### Net spin moment per atom and density of states near the Fermi level of crystals that contain cobalt, calculated values

The table below lists the net spin moment per atom and density of states near the Fermi level of 9 crystals that contain cobalt. I calculated all values with LDA (VWN) in FLEUR. I did not relax the structures again, as this had been done beforehand with PBE.

```
crystal              net moment per atom (μB)  DOS within 0.2 eV of the Fermi level (states/eV per atom)
Fe4Co3Ni (I4/mmm)                       2.095                                                      1.157
Co2Mo (cubic Laves)                     0.414                                                      1.774
CoPdPtRu (Pmmm)                         0.644                                                      1.640
AlCo4Si (P-6m2)                         0.000                                                      1.425
CoCu2 (CdI2 type)                       0.484                                                      0.856
Co2CuPd (P4mm)                          0.884                                                      0.931
CoRh (R-3m)                             1.062                                                      1.595
FeCoSiGe (P4mm)                         0.000                                                      0.708
TiCo2 (cubic Laves)                     0.000                                                      1.451
```

No clear tendency links the net spin moment per atom to the density of states near the Fermi level among these crystals.